## Calculated formation energy, mean nearest-neighbour distance and density of states near the Fermi level of crystals that contain hafnium

For 11 crystals that contain hafnium, the table shows formation energy, mean nearest-neighbour distance and density of states near the Fermi level. These are results of PBEsol calculations run in GPAW 26.7.0.

| crystal | formation energy (eV/atom) | mean nearest-neighbour distance (Å) | DOS within 0.2 eV of the Fermi level (states/eV per atom) |
|---|---|---|---|
| HfCoSb (half-Heusler) | 0.2291 | 2.681 | 1.3 |
| HfTiSiGe (Pmmm) | -0.5238 | 2.630 | 0.5 |
| HfAlCoRh (P4mm) | -0.7144 | 2.617 | 0.5 |
| HfVRe (Imma) | -0.4000 | 2.729 | 0.5 |
| HfPtS4 (P-4m2) | -0.5617 | 2.533 | 0.5 |
| Hf3Ru3BiAs2 (P3) | -0.5592 | 2.608 | 0.5 |
| HfTaSiGe (P2_1/m) | -0.5407 | 2.566 | 0.4 |
| ZrHf2TiN4 (Cmmm) | -1.8933 | 2.202 | 0.4 |
| Hf2SiC3 (Cm) | 0.2595 | 1.864 | 0.3 |
| Hf4CN3 (I4/mmm) | -1.7145 | 2.254 | 0.3 |
| HfSi2 (Cmcm) | -0.6577 | 2.558 | 0.2 |

As a rule, though with exceptions, a crystal with a larger mean nearest-neighbour distance here also has a higher density of states near the Fermi level. Not every pair follows the tendency. HfSi2 has a larger mean nearest-neighbour distance than ZrHf2TiN4 (2.558 Å and 2.202 Å), but its density of states near the Fermi level is lower (0.2 states/eV per atom and 0.4 states/eV per atom). HfTaSiGe and HfPtS4 give one more counter-example. With the larger mean nearest-neighbour distance of the two, 2.566 Å against 2.533 Å, HfTaSiGe still has the lower density of states near the Fermi level: 0.4 states/eV per atom against 0.5 states/eV per atom. At the top of the range in mean nearest-neighbour distance stands HfVRe, with 2.729 Å. At the bottom stands Hf2SiC3, with 1.864 Å.

Not all of these crystals need be possible to make. Some of them exist only on paper, and calculations like these cannot tell which.